The table contains 7 single layers. For each crystal it shows the band gap and electron affinity, calculated with LAK in VASP. The crystal structures were relaxed beforehand with a different method, rev-vdW-DF2.

```
crystal   band gap (eV)  electron affinity (eV)
BN                  5.1                   0.987
WS2                 2.1                   3.844
Si3H                1.5                   3.431
ScFeCl6             1.9                   6.399
CrCl3               2.8                   4.839
Sc2Ge2S5            1.4                   4.750
MoTe2               1.3                   3.584
```

The band gap does not follow the electron affinity in any clear way for these crystals.